Table of volume per atom, density of states near the Fermi level and Fermi velocity for crystals that contain cobalt

For 17 crystals that contain cobalt, the volume per atom, density of states near the Fermi level and Fermi velocity were calculated with AM05 in VASP 6.6.1 and are given below. No calculation is involved in the mean atomic mass. It is fixed by the formula.

| crystal | mean atomic mass (u) | volume per atom (Å³) | DOS within 0.2 eV of the Fermi level (states/eV per atom) | mean Fermi velocity (×10⁵ m/s) |
|---|---|---|---|---|
| CoNiSe2 (R-3m) | 68.89 | 17.035 | 0.9 | 1.962 |
| CoMo2 (fluorite) | 83.61 | 15.071 | 1.3 | 3.373 |
| CoNiS2 (R-3m) | 45.44 | 14.607 | 0.8 | 2.124 |
| CoPt (P4/mmm) | 127.01 | 12.834 | 1.1 | 3.946 |
| CoPd (CsCl type) | 82.68 | 12.789 | 1.7 | 2.360 |
| CoPd (R-3m) | 82.68 | 12.674 | 1.1 | 3.532 |
| CoCu2Ag (Pmm2) | 73.47 | 12.546 | 0.9 | 2.908 |
| TaAlCo2 (P4/mmm) | 81.45 | 12.431 | 0.7 | 3.737 |
| CoGe (CsCl type) | 65.78 | 11.919 | 0.9 | 2.927 |
| CoNiSiGe (Pmm2) | 54.59 | 11.718 | 0.5 | 3.137 |
| Co3Pt (Cu3Au type) | 92.97 | 11.649 | 1.2 | 3.294 |
| Co2SiGe (P4/mmm) | 54.65 | 11.183 | 0.6 | 3.378 |
| CoCu3 (R-3m) | 62.39 | 11.058 | 0.7 | 4.184 |
| FeCo (CsCl type) | 57.39 | 10.911 | 0.8 | 3.650 |
| Fe2CoSi (F-43m) | 49.68 | 10.527 | 0.4 | 3.782 |
| CoPtO2 (R-3m) | 71.50 | 10.060 | 0.2 | 5.591 |
| CoNiO2 (R-3m) | 37.41 | 9.298 | 0.6 | 2.018 |

Where the volume per atom is larger, the density of states near the Fermi level is usually higher too. CoNiS2 has a larger volume per atom than Co3Pt, 14.607 Å³ against 11.649 Å³, but a lower density of states near the Fermi level, 0.8 states/eV per atom against 1.2 states/eV per atom. This runs against the trend.